Calculated volume per atom and formation energy are tabulated for 12 crystals that contain tungsten. Calculations were done with revTPSS in VASP.

| crystal | structure | volume per atom (Å³) | formation energy (eV/atom) |
|---|---|---|---|
| WO3 | P4/ncc | 13.86 | -1.9671 |
| Al12W | Im-3 | 16.42 | -0.0659 |
| WS3 | P4/ncc | 26.03 | -0.2121 |
| Sc3Ga3WO12 | R3 | 10.99 | -2.5358 |
| TaRu3W4 | P4/mmm | 15.03 | 0.0834 |
| HfWSi | Ima2 | 16.01 | -0.5250 |
| TaWN2 | P-6m2 | 10.51 | -0.6233 |
| W2C | Pbcn | 12.28 | -0.0926 |
| WSe3 | P4/ncc | 30.13 | -0.0226 |
| Al3Ga3WO12 | R3 | 9.64 | -2.2789 |
| AgW | Pmma | 15.86 | 0.6756 |
| Ti2WSi2 | P4/mbm | 14.40 | -0.7609 |

A larger volume per atom mostly goes with a higher formation energy here. The trend is not followed by WS3 and TaRu3W4. The volume per atom of WS3 is larger (26.03 Å³, against 15.03 Å³ for TaRu3W4), while the formation energy of WS3, at -0.2121 eV/atom, is lower than the 0.0834 eV/atom of TaRu3W4. The tendency is also broken by WO3 and TaWN2. The volume per atom of WO3 is larger than that of TaWN2 (13.86 Å³ compared with 10.51 Å³), yet WO3 shows a lower formation energy (-1.9671 eV/atom compared with -0.6233 eV/atom).